Using UPET at the PET-OMat-S+D3(BJ) level, we computed the substitution energy, change in volume per atom and distance to the site's neighbours of 13 chlorine-doped crystals. The table collects these results.

| crystal | crystal structure | defect | substitution energy (eV) | change in volume (%) | mean distance to neighbours (Å) |
|---|---|---|---|---|---|
| C | diamond | Cl-doped, cell of 54 atoms | 9.381 | 2.4 | 1.79 |
| Bi3Te2Se | P3m1 | Cl-doped, cell of 36 atoms | -0.641 | 0.4 | 2.97 |
| ZrHf2SeS5 | P3m1 | Cl-doped, cell of 36 atoms | -0.984 | -1.0 | 2.64 |
| Sn2Se3S | P2/m | Cl-doped, cell of 24 atoms | -0.834 | -0.6 | 2.81 |
| Mo4TeSeS6 | P3m1 | Cl-doped, cell of 36 atoms | 0.480 | 0.3 | 2.51 |
| Zn2SeS | R3m | Cl-doped, cell of 32 atoms | 0.671 | 1.4 | 2.60 |
| HfS2 | CdI2 type | Cl-doped, cell of 27 atoms | -0.523 | -0.4 | 2.67 |
| SnPb2I4Br2 | P3m1 | Cl-doped, cell of 36 atoms | -0.324 | -0.5 | 2.93 |
| WMo3Se5S3 | P3m1 | Cl-doped, cell of 36 atoms | 0.560 | 0.6 | 2.53 |
| Ga2In2Se3S | P3m1 | Cl-doped, cell of 32 atoms | 0.164 | 1.7 | 2.63 |
| WMoSe2S2 | P3m1 | Cl-doped, −1.5% biaxial strain in the (0001) plane, cell of 24 atoms | 0.492 | 0.4 | 2.46 |
| BiSe | P-3m1 | Cl-doped, cell of 36 atoms | -0.418 | 0.3 | 2.96 |
| BiSbTeSe2 | Cm | Cl-doped, cell of 30 atoms | -0.742 | 0.5 | 2.92 |

Compare the change in volume per atom with the substitution energy: where one is larger, the other is usually higher too. The tendency does not hold for Cl-doped BiSbTeSe2 and Cl-doped SnPb2I4Br2. The change in volume per atom of Cl-doped BiSbTeSe2 is larger, 0.5 % against -0.5 %, but its substitution energy, -0.742 eV, is lower than that of Cl-doped SnPb2I4Br2, -0.324 eV. Of the crystals in the table, Cl-doped C has the highest substitution energy, 9.381 eV, and Cl-doped ZrHf2SeS5 has the lowest, -0.984 eV. The 10 crystals that contain selenium have a mean substitution energy of -0.125 eV, the others one of 2.845 eV. The defects are neutral, and their energies are for atoms exchanged with the pure elements.